The table lists outward shift of the neighbours, maximum shift of a host atom and maximum gap near the Fermi level for 12 point defects in crystals that contain carbon. All values were calculated with PBEsol in VASP 6.6.1.

```json
[
  {"crystal": "TiSiC2", "crystal structure": "P3m1", "defect": "Ti-on-Si antisite (site 4 of 4), cell of 48 atoms", "mean outward shift of neighbours (Å)": 0.101, "max. shift of a host atom (Å)": 0.11, "max. gap near the Fermi level (eV)": 0.84},
  {"crystal": "Si7SnC8", "crystal structure": "Pm", "defect": "C vacancy (site 6 of 8), cell of 31 atoms", "mean outward shift of neighbours (Å)": 0.004, "max. shift of a host atom (Å)": 0.13, "max. gap near the Fermi level (eV)": 0.52},
  {"crystal": "SrMg2CS", "crystal structure": "P3m1", "defect": "S vacancy, cell of 29 atoms", "mean outward shift of neighbours (Å)": -0.058, "max. shift of a host atom (Å)": 0.18, "max. gap near the Fermi level (eV)": 1.04},
  {"crystal": "SiSnC2", "crystal structure": "P3m1", "defect": "Sn-on-Si antisite (site 1 of 2), cell of 32 atoms", "mean outward shift of neighbours (Å)": 0.174, "max. shift of a host atom (Å)": 0.18, "max. gap near the Fermi level (eV)": 1.13},
  {"crystal": "SiC", "crystal structure": "R3m", "defect": "C vacancy, +2% biaxial strain in the (111) plane, cell of 53 atoms", "mean outward shift of neighbours (Å)": -0.004, "max. shift of a host atom (Å)": 0.18, "max. gap near the Fermi level (eV)": 1.34},
  {"crystal": "Al2CO", "crystal structure": "P-6m2", "defect": "Al vacancy (next to 3 C and 2 O), cell of 31 atoms", "mean outward shift of neighbours (Å)": 0.104, "max. shift of a host atom (Å)": 0.19, "max. gap near the Fermi level (eV)": 0.88},
  {"crystal": "Si4SnC5", "crystal structure": "P3m1", "defect": "C-on-Si antisite (site 2 of 4), cell of 40 atoms", "mean outward shift of neighbours (Å)": -0.192, "max. shift of a host atom (Å)": 0.23, "max. gap near the Fermi level (eV)": 0.23},
  {"crystal": "B4C", "crystal structure": "R-3m", "defect": "C vacancy (2-fold site), cell of 29 atoms", "mean outward shift of neighbours (Å)": 0.249, "max. shift of a host atom (Å)": 0.25, "max. gap near the Fermi level (eV)": 1.11},
  {"crystal": "SiC3", "crystal structure": "P-4m2", "defect": "Si-on-C antisite (next to 2 C and 2 Si), +1% biaxial strain in the (001) plane, cell of 32 atoms", "mean outward shift of neighbours (Å)": 0.221, "max. shift of a host atom (Å)": 0.26, "max. gap near the Fermi level (eV)": 0.41},
  {"crystal": "Si5SnC6", "crystal structure": "Cm", "defect": "C vacancy (site 3 of 6), cell of 35 atoms", "mean outward shift of neighbours (Å)": -0.039, "max. shift of a host atom (Å)": 0.28, "max. gap near the Fermi level (eV)": 0.74},
  {"crystal": "Si5GeC6", "crystal structure": "P3m1", "defect": "C-on-Ge antisite, cell of 48 atoms", "mean outward shift of neighbours (Å)": -0.264, "max. shift of a host atom (Å)": 0.30, "max. gap near the Fermi level (eV)": 1.34},
  {"crystal": "Si2CSO", "crystal structure": "Cc", "defect": "C vacancy, cell of 29 atoms", "mean outward shift of neighbours (Å)": -0.143, "max. shift of a host atom (Å)": 0.61, "max. gap near the Fermi level (eV)": 1.91}
]
```

The C vacancy in Si2CSO has the largest maximum gap near the Fermi level in the table, 1.91 eV. The smallest maximum gap near the Fermi level belongs to the C-on-Si antisite in Si4SnC5, with 0.23 eV. Here the maximum gap near the Fermi level says little about the maximum shift of a host atom. No clear trend is seen. For the 4 crystals that contain tin, the maximum gap near the Fermi level averages 0.66 eV. For the remaining crystals it averages 1.11 eV.